Change in volume per atom and distance to the site's neighbours of point defects in crystals that contain sulfur

Each of the 13 point defects in crystals that contain sulfur in the table was calculated with PBE+D3(BJ) in VASP, and the table gives the resulting change in volume per atom and distance to the site's neighbours.

```
crystal     crystal structure                                              defect  change in volume (%)  mean distance to neighbours (Å)
ReMoSeS3                   Pm                                            16.7% Cl                 2.491                            2.726
ZrW3S8                  P-6m2                          Bi-doped, cell of 36 atoms                 2.405                            2.885
GeSn4Se5S5               P3m1                                              20% Cl                 1.604                            2.836
GaInS2                  P-6m2                                              25% Br                 1.141                            2.872
TaW3Se4S4                P3m1                          Nb-doped, cell of 36 atoms                 0.502                            2.513
MoSeS                     R3m                                              25% Sb                 0.413                            2.745
TiMoS4                  P-6m2                          Al-doped, cell of 24 atoms                -0.190                            2.420
In2SeS                  P-6m2                                            6.25% Cd                -0.289                            2.612
VWS4                    P-6m2                           P-doped, cell of 24 atoms                -0.878                            2.422
SnSeS                  P6_3mc  12.5% Sb, +1.6% biaxial strain in the (0001) plane                -1.489                            2.690
Sn2SeS3                  P3m1                           V-doped, cell of 36 atoms                -1.850                            2.403
WMo2Se3S3                  Cm                                             16.7% P                -1.862                            2.428
Ga2In2Se3S               P3m1                          Zn-doped, cell of 32 atoms                -2.074                            2.450
```

Of all the entries, Bi-doped ZrW3S8 reaches the largest distance to the site's neighbours and V-doped Sn2SeS3 the smallest, with 2.885 Å and 2.403 Å respectively. As a rule, though not without exceptions, the distance to the site's neighbours is larger for crystals whose change in volume per atom is larger. The tendency does not hold for ReMoSeS3 with 16.7% Cl and GaInS2 with 25% Br. Although the change in volume per atom of ReMoSeS3 with 16.7% Cl is larger (2.491 % compared with 1.141 %), its distance to the site's neighbours of 2.726 Å is smaller than the 2.872 Å of GaInS2 with 25% Br. Here, too, the tendency does not hold. For Al-doped TiMoS4, the change in volume per atom is larger than for SnSeS with 12.5% Sb (-0.190 % and -1.489 %), whereas the distance to the site's neighbours is smaller (2.420 Å and 2.690 Å).